The table lists formation energy, density and volume per atom for 13 crystals of space group P4/mmm, calculated with PET-MAD-S 1.6 in UPET.

\begin{tabular}{lrrr}
\hline
crystal & formation energy (eV/atom) & density (g/cm³) & volume per atom (Å³) \\
\hline
Zn3CdTe2S2 & -0.3479 & 6.10 & 21.37 \\
MgSn3Pb2S6 & -0.6940 & 5.56 & 24.57 \\
CaMgCl4 & -2.2477 & 2.47 & 23.08 \\
Ti3NbN4 & -1.7740 & 6.15 & 9.87 \\
In2SbAs & -0.0564 & 6.90 & 25.64 \\
Nb2RuMo & -0.2612 & 9.73 & 16.34 \\
Zr2CN & -1.5712 & 6.87 & 12.60 \\
Hf3TiC4 & -1.0743 & 10.93 & 11.99 \\
SrCdF4 & -3.3738 & 5.27 & 14.51 \\
BaTi2PbS6 & -1.4869 & 4.78 & 21.98 \\
Cd2SeS & -0.6909 & 6.46 & 21.57 \\
Rb2IBr & -1.9461 & 3.97 & 39.49 \\
Rb5ICl4 & -2.0433 & 3.05 & 37.94 \\
\hline
\end{tabular}

The data show a tendency for density to increase with formation energy: entries with a higher formation energy mostly have a higher density. Compared with Zr2CN, Zn3CdTe2S2 has a higher formation energy (-0.3479 eV/atom against -1.5712 eV/atom) but a lower density (6.10 g/cm³ against 6.87 g/cm³), contrary to the tendency. The highest density in the table belongs to Hf3TiC4 (10.93 g/cm³), the lowest to CaMgCl4 (2.47 g/cm³).